Below are maximum gap near the Fermi level and maximum atomic spin moment of 9 point defects in crystals that contain nitrogen, calculated with PBE+D3(BJ) using VASP. Relaxation was done separately, with PBE.

| crystal | crystal structure | defect | max. gap near the Fermi level (eV) | max. spin moment of an atom (μB) |
|---|---|---|---|---|
| Si3N4 | P31c | C-doped, cell of 28 atoms | 3.31 | 0.4 |
| Si3Ge3N8 | Cc | Si vacancy (site 1 of 3), cell of 27 atoms | 2.27 | 0.6 |
| AlB5N6 | P31m | N vacancy (site 1 of 3), cell of 35 atoms | 2.19 | 0.3 |
| Ca2NF | R-3m | Ca vacancy, cell of 27 atoms | 1.89 | 0.3 |
| Si5GeN8 | Pm | S-doped, cell of 28 atoms | 1.80 | 0.1 |
| Ge2SiN4 | P2_1/m | C-doped, cell of 28 atoms | 1.68 | 0.4 |
| Si2Ge3SnN8 | Pm | Ge vacancy (site 1 of 3), cell of 27 atoms | 1.01 | 0.7 |
| Ge3N4 | I-43d | Ge vacancy, cell of 27 atoms | 0.72 | 0.5 |
| GaN | wurtzite | N interstitial, cell of 37 atoms | 0.71 | 0.3 |

There is no clear relation between the maximum atomic spin moment and the maximum gap near the Fermi level in this table. The maximum gap near the Fermi level ranges from 0.71 eV for the N interstitial in GaN to 3.31 eV for C-doped Si3N4.